Point defects in crystals that contain selenium: change in volume per atom and maximum gap near the Fermi level

The table lists the change in volume per atom and maximum gap near the Fermi level of 14 point defects in crystals that contain selenium, calculated with r2SCAN+D3(BJ) in the unnamed plane-wave code.

| crystal | crystal structure | defect | change in volume (%) | max. gap near the Fermi level (eV) |
|---|---|---|---|---|
| Se | P3_221 | 3.7% Bi | 0.567 | 0.3 |
| GaInTeSe | R3m | 25% Si | -0.552 | 0.5 |
| In8TeSe6S | R3m | As-doped, cell of 32 atoms | -0.770 | 0.5 |
| BiSb3Te5Se | R3m | N-doped, cell of 40 atoms | -1.862 | 0.5 |
| GaSe | P-6m2 | Li-doped, cell of 32 atoms | 0.627 | 0.6 |
| WMoSe2S2 | Pm | 12.5% Re | -0.300 | 0.8 |
| SnSe2 | CdI2 type | 5.56% Hf | 0.140 | 0.8 |
| HfSnSe2S2 | P3m1 | I-doped, cell of 24 atoms | 2.929 | 0.9 |
| InSe | R3m | Rh-doped, cell of 28 atoms | -5.084 | 0.9 |
| PtSnSeS3 | P3m1 | I-doped, −0.8% biaxial strain in the (0001) plane, cell of 24 atoms | 2.453 | 1.0 |
| ZrHf2Se4S2 | Cm | Br-doped, cell of 27 atoms | 0.537 | 1.0 |
| MgSe | rock salt | Bi-doped, cell of 54 atoms | 1.472 | 1.3 |
| AlCuSe2 | I-42d | S-doped, cell of 32 atoms | -1.017 | 1.6 |
| LaGaSe2O | Pca2_1 | Zn-doped, cell of 40 atoms | -0.579 | 2.0 |

Among the crystals listed, Zn-doped LaGaSe2O has the largest maximum gap near the Fermi level (2.0 eV) and Se with 3.7% Bi the smallest (0.3 eV). Comparing change in volume per atom with maximum gap near the Fermi level across the table reveals no clear trend. Of the crystals listed, 3 contain tellurium. Their mean maximum gap near the Fermi level is 0.5 eV, while that of the others is 1.0 eV.